### Crystals that contain yttrium and their electronic permittivity, band gap, static permittivity and mean nearest-neighbour distance

The table below covers 6 crystals that contain yttrium. The electronic permittivity, band gap, static permittivity and mean nearest-neighbour distance in it were calculated with PBEsol, using the unnamed code.

```
crystal      structure  electronic relative permittivity  band gap (eV)  static relative permittivity  mean nearest-neighbour distance (Å)
LuY2ScO6            Cm                               4.3            3.9                         31.33                                2.124
Ba2YSbO6         Fm-3m                               4.3            4.0                         26.39                                2.210
YGaCO           P6_3mc                               7.9            1.6                         19.70                                2.052
Y3Al3In2N8          Cm                               8.6            1.2                         44.37                                2.170
YSc2Al2N5         R-3m                               8.9            0.3                         37.09                                2.171
Li2YSbTe3Se         Pm                              12.3            0.9                         32.40                                2.801
```

There's a tendency here in the other direction. Where the band gap is larger, the electronic permittivity is usually lower. If you compare Li2YSbTe3Se with YSc2Al2N5, it goes against the trend. Li2YSbTe3Se has the larger band gap (0.9 eV against 0.3 eV), and still its electronic permittivity (12.3) is higher than that of YSc2Al2N5 (8.9). The band gap spans from 0.3 eV for YSc2Al2N5 up to 4.0 eV for Ba2YSbO6.